### A look at band gaps across crystals that contain silicon

We calculated band gaps for 16 crystals that contain silicon with HSE06, using VASP 6.6.1, and put the results in the table below. Before any of this, the crystal structures were relaxed using PBEsol. The mean atomic mass is fixed by the formula alone and isn't an output of the calculations.

| crystal | mean atomic mass (u) | band gap (eV) |
|---|---|---|
| HfSi2O6 (C222) | 36.74 | 6.636 |
| ZnSi2SnO7 (C2) | 32.02 | 5.018 |
| SiGeO4 (Pmn2_1) | 27.45 | 4.929 |
| TiSi3O8 (C222) | 21.68 | 4.838 |
| TiSi3O8 (P-3m1) | 21.68 | 4.805 |
| TiSiO4 (I-4m2) | 23.32 | 3.617 |
| HfSi2GeO8 (I-4m2) | 36.27 | 3.247 |
| HfSiGeSnO8 (Pmmm) | 43.83 | 3.227 |
| SiSe2 (P3_221) | 62.01 | 2.341 |
| TiSi3C4 (P-4m2) | 22.52 | 1.915 |
| Li2HgSiTeSe3 (Cc) | 75.88 | 1.877 |
| Si3GeAs4O2 (P1) | 48.86 | 1.394 |
| ZrHfTiSiS8 (I-4) | 50.18 | 1.292 |
| SiGe5C6 (P31m) | 38.61 | 1.278 |
| SiGe (P-3m1) | 50.36 | 0.798 |
| SiGe5Sb8 (Pm) | 97.52 | 0.000 |

- Band gap and mean atomic mass mostly pull in opposite directions in this table.
- One exception is HfSi2O6 against TiSi3C4: HfSi2O6 has the larger band gap (6.636 eV versus 1.915 eV), but its mean atomic mass is higher, 36.74 u versus 22.52 u.
- The range of band gap runs from 0.000 eV for SiGe5Sb8 up to 6.636 eV for HfSi2O6.
- Of the crystals listed, 9 contain oxygen. Their band gap averages 4.190 eV, against 1.357 eV for the remaining ones.

Calculations like these don't tell us whether all of these crystals can actually be made. Some of them exist only on paper.